For 7 crystals that contain manganese, net spin moment per atom and density of states near the Fermi level were calculated with rSCAN in Quantum ESPRESSO and are tabulated below. The geometries come from an earlier PBEsol relaxation.

| crystal | net moment per atom (μB) | DOS within 0.2 eV of the Fermi level (states/eV per atom) |
|---|---|---|
| Mn2FeNi (P4/mmm) | 2.6 | 0.58 |
| Mn3Ni2Pt3 (P4mm) | 1.8 | 0.41 |
| Ti3MnS6 (R-3) | 0.3 | 0.34 |
| MnFe3 (P4/mmm) | 2.2 | 0.93 |
| La2MnFeO6 (R-3) | 0.1 | 0.21 |
| Mn3Co3Ni2 (P4mm) | 2.1 | 0.57 |
| MnCo (P4/mmm) | 2.5 | 0.79 |

Crystals whose density of states near the Fermi level is higher tend to have a larger net spin moment per atom as well. An exception: MnFe3 has the higher density of states near the Fermi level (0.93 states/eV per atom against 0.58 states/eV per atom for Mn2FeNi) but a smaller net spin moment per atom (2.2 μB against 2.6 μB).